Each row of the table is one of 18 point defects in crystals that contain niobium. The columns give density of states near the Fermi level and distance to the site's neighbours, calculated with PBEsol and the program Quantum ESPRESSO 7.5.

| crystal | crystal structure | defect | DOS within 0.4 eV of the Fermi level (states/eV per atom) | mean distance to neighbours (Å) |
|---|---|---|---|---|
| NbSF2 | P4/mmm | 25% Ta | 0.459 | 1.9952 |
| Ti3Nb3Al2C4 | P3m1 | 11.1% Sc | 0.308 | 2.2008 |
| Nb4N3 | I4/mmm | 16.7% O | 0.374 | 2.2290 |
| Nb2CN | Amm2 | B-doped, cell of 24 atoms | 0.421 | 2.2321 |
| Ta2NbC3 | I4/mmm | N-doped, cell of 30 atoms | 0.327 | 2.2519 |
| ZrNbCN | R3m | 14.3% B | 0.320 | 2.2700 |
| Ta3Nb5N8 | P3m1 | 12.5% O | 0.204 | 2.2716 |
| TaNb3N4 | P-6m2 | F-doped, cell of 32 atoms | 0.261 | 2.2988 |
| Ti3Ta2Nb3C4 | P3m1 | 8.33% Cl | 0.644 | 2.3296 |
| Zr2Hf5NbN8 | Pm | 12.5% O | 0.309 | 2.3298 |
| NbSe2 | – | 12.5% P, sheet | 0.485 | 2.4124 |
| NbB2 | P6/mmm | Ta-doped, +1.2% biaxial strain in the (0001) plane, cell of 24 atoms | 0.316 | 2.4303 |
| NbCo2Ni | P4/mmm | 12.5% Zr | 0.753 | 2.5875 |
| Nb2PC | P6_3/mmc | 25% As | 0.340 | 2.6672 |
| Sr2TiNbO6 | I4/m | 12.5% Y | 0.254 | 2.7135 |
| NbMo | Cmm2 | 16.7% W | 0.635 | 2.7403 |
| TaNbW2 | P2/m | 12.5% Zr | 0.696 | 2.8080 |
| NbAl3 | I4/mmm | Ta-doped, cell of 36 atoms | 0.154 | 2.8118 |

Does the density of states near the Fermi level follow the distance to the site's neighbours? For these crystals, no clear pattern emerges. Look at the column for the distance to the site's neighbours. Its largest entry, 2.8118 Å, is that of Ta-doped NbAl3. Its smallest entry, 1.9952 Å, is that of NbSF2 with 25% Ta.